For 11 crystals of three elements, formation energy, elastic constant C44, volume per atom and bulk modulus were computed with MACE-MPA-0, using MACE 0.3.16, and are collected below.

| crystal | structure | formation energy (eV/atom) | C44 (GPa) | volume per atom (Å³) | bulk modulus (GPa) |
|---|---|---|---|---|---|
| Ta2NbC3 | P-3m1 | -0.6119 | 232.98 | 11.27 | 367 |
| Fe3Co3Ni4 | P4mm | -0.0163 | 128.75 | 11.25 | 192 |
| AlCd2Cu5 | I4/mmm | -0.0416 | 70.72 | 14.35 | 106 |
| YInN2 | R-3m | -0.7290 | 61.38 | 13.88 | 139 |
| AlCu5Hg2 | I4/mmm | 0.0446 | 51.65 | 14.66 | 103 |
| Zn8Ag7Au | Pm-3m | -0.0712 | 47.22 | 16.08 | 90 |
| GdSeS | P4/nmm | -1.7062 | 37.42 | 21.78 | 81 |
| Au2PbO4 | I4_1/a | -0.6409 | 32.90 | 14.60 | 66 |
| Ge4TeSe3 | R3m | -0.1833 | 17.50 | 25.05 | 34 |
| CaIn2Se4 | I-42m | -0.8996 | 4.74 | 32.88 | 24 |
| BaPbO2 | R-3m | -1.5563 | 3.09 | 24.60 | 39 |

Ta2NbC3 has the highest bulk modulus of the set, 367 GPa, while the lowest bulk modulus is that of CaIn2Se4, 24 GPa. Crystals with a higher elastic constant C44 tend to have a higher bulk modulus as well, though not in every case.

Not every pair follows the tendency. The elastic constant C44 of AlCd2Cu5 is higher than that of YInN2 (70.72 GPa versus 61.38 GPa), while its bulk modulus of 106 GPa is lower than the 139 GPa of YInN2. The 3 crystals that contain selenium have a mean bulk modulus of 46 GPa, against 138 GPa for the rest.